**Calculated band gap and lattice parameter a for crystals with the rock-salt structure that contain sulfur**

This section looks at 9 crystals with the rock-salt structure that contain sulfur. For each of them, the band gap and lattice parameter a were calculated with SCAN, using GPAW.

```json
[
  {"crystal": "MgS", "band gap (eV)": 3.49, "a (Å)": 5.198},
  {"crystal": "ScS", "band gap (eV)": 0.00, "a (Å)": 5.208},
  {"crystal": "GeS", "band gap (eV)": 0.00, "a (Å)": 5.384},
  {"crystal": "CdS", "band gap (eV)": 0.65, "a (Å)": 5.441},
  {"crystal": "YS", "band gap (eV)": 0.00, "a (Å)": 5.518},
  {"crystal": "CaS", "band gap (eV)": 2.82, "a (Å)": 5.690},
  {"crystal": "LaS", "band gap (eV)": 0.00, "a (Å)": 5.886},
  {"crystal": "PbS", "band gap (eV)": 0.59, "a (Å)": 5.952},
  {"crystal": "SrS", "band gap (eV)": 2.94, "a (Å)": 6.037}
]
```

The band gap and the lattice parameter a do not seem to be related in any clear way for these crystals. The series MgS 5.198 Å, CaS 5.690 Å, SrS 6.037 Å changes only one element, which moves down a group of the periodic table. The lattice parameter a increases at each step.